I have now computed substitution energy, distance to the site's neighbours, change in volume per atom and density of states near the Fermi level for 19 point defects in crystals that contain palladium with HSE06, running the unnamed code, and the results are collected in the following table.

| crystal | crystal structure | defect | substitution energy (eV) | mean distance to neighbours (Å) | change in volume (%) | DOS within 0.4 eV of the Fermi level (states/eV per atom) |
|---|---|---|---|---|---|---|
| Pd | fcc | Nb-doped, cell of 27 atoms | -3.93 | 2.7246 | 0.4 | 1.094 |
| TaPd3 | I4/mmm | Ti-doped, cell of 36 atoms | -0.60 | 2.7748 | -0.2 | 0.282 |
| V3Pd | Pm-3n | Ti-doped, cell of 32 atoms | -0.46 | 2.7982 | 0.7 | 0.839 |
| Pd2Si | P-62m | Pt-doped, cell of 27 atoms | -0.14 | 2.4125 | 0.2 | 0.173 |
| CuPd | CsCl type | Ag-doped, cell of 32 atoms | 0.17 | 2.6319 | 0.4 | 0.236 |
| MgPd2Pt5 | I4/mmm | Ag-doped, cell of 32 atoms | 0.20 | 2.8062 | 0.5 | 0.633 |
| Pd3Se4 | I4_1/amd | Cl-doped, cell of 28 atoms | 0.22 | 2.6020 | 0.2 | 0.351 |
| Mg2Pd3Si | R-3m | Ge-doped, cell of 24 atoms | 0.30 | 2.5072 | 0.9 | 0.192 |
| ScPd6Sb | P4/mmm | Ge-doped, cell of 32 atoms | 0.31 | 2.7871 | -1.0 | 0.271 |
| PdTe | NiAs type | Cl-doped, cell of 32 atoms | 0.32 | 2.8839 | -0.5 | 0.418 |
| Cu3Pd | Cu3Au type | Ag-doped, cell of 32 atoms | 0.71 | 2.6535 | 0.6 | 0.214 |
| MnPd | CsCl type | Cr-doped, cell of 32 atoms | 0.75 | 2.7498 | 0.0 | 0.370 |
| AlPd | CsCl type | Ni-doped, cell of 32 atoms | 0.80 | 2.5635 | -1.0 | 0.283 |
| InPd3 | I4/mmm | Ni-doped, cell of 32 atoms | 0.87 | 2.7895 | -0.8 | 0.315 |
| Cu4Pd | C2/m | Ni-doped, cell of 30 atoms | 0.90 | 2.5600 | -1.3 | 0.247 |
| In7Pd3 | Im-3m | Ni-doped, cell of 40 atoms | 1.12 | 2.7317 | -0.8 | 0.191 |
| ZrPdAs | P-62m | Nb-doped, cell of 27 atoms | 1.45 | 2.9441 | -0.8 | 0.453 |
| In3Pd2 | P-3m1 | Ag-doped, cell of 30 atoms | 1.47 | 2.9311 | 0.9 | 0.224 |
| Ti2Pd | I4/mmm | Ag-doped, cell of 27 atoms | 1.72 | 2.7823 | 1.0 | 0.513 |

In this table, the substitution energy and the change in volume per atom show no clear connection. Of the crystals in the table, Ag-doped Ti2Pd has the largest change in volume per atom (1.0 %) and Ni-doped Cu4Pd the smallest change in volume per atom (-1.3 %).

For the defects, which are neutral, I give energies for atoms exchanged with the pure elements.